The following table covers 11 crystals that contain cobalt. It shows their calculated maximum atomic spin moments, obtained with r2SCAN in the unnamed code. The atomic positions and cell shapes had already been relaxed with PBE. The present calculations start from those structures. One column needs no calculation at all. The mean atomic mass comes straight from the chemical formula.

| crystal | structure | max. spin moment of an atom (μB) | mean atomic mass (u) |
|---|---|---|---|
| Fe6Co4NiPt | C2/m | 3.1 | 68.7 |
| Fe3Co5 | Pmm2 | 3.0 | 57.8 |
| MnFeCoNi2 | Pm | 3.5 | 57.4 |
| MnFe3CoNi3 | P-4m2 | 3.4 | 57.2 |
| Fe4Co | I4/m | 2.8 | 56.5 |
| Mn3Co3AsP2 | P-62m | 3.3 | 53.2 |
| Ti4FeCo3 | Im-3m | 1.5 | 53.0 |
| AlCo3 | P-3m1 | 2.0 | 50.9 |
| Fe3Co3P4 | Pmm2 | 2.0 | 46.8 |
| MgZn4CoO6 | P3m1 | 2.5 | 36.7 |
| Li2TiCoO4 | P-1 | 2.5 | 23.1 |

The maximum atomic spin moment is largest for MnFeCoNi2 (3.5 μB) and smallest for Ti4FeCo3 (1.5 μB). Most crystals with a larger maximum atomic spin moment also have a higher mean atomic mass. This is a tendency, not a strict rule. The tendency does not hold everywhere. Take Li2TiCoO4 and Ti4FeCo3. The maximum atomic spin moment of Li2TiCoO4 is 2.5 μB and that of Ti4FeCo3 is 1.5 μB, so Li2TiCoO4 has the larger maximum atomic spin moment. Even so, the mean atomic mass of Li2TiCoO4 is lower than that of Ti4FeCo3, 23.1 u compared with 53.0 u. The same kind of exception appears for MnFeCoNi2 and Fe6Co4NiPt. Although MnFeCoNi2 has the larger maximum atomic spin moment of the two (3.5 μB against 3.1 μB), its mean atomic mass of 57.4 u is lower than that of Fe6Co4NiPt, which is 68.7 u. Averaged over the 3 crystals that contain manganese, the maximum atomic spin moment is 3.4 μB. Averaged over all other crystals, it is 2.4 μB.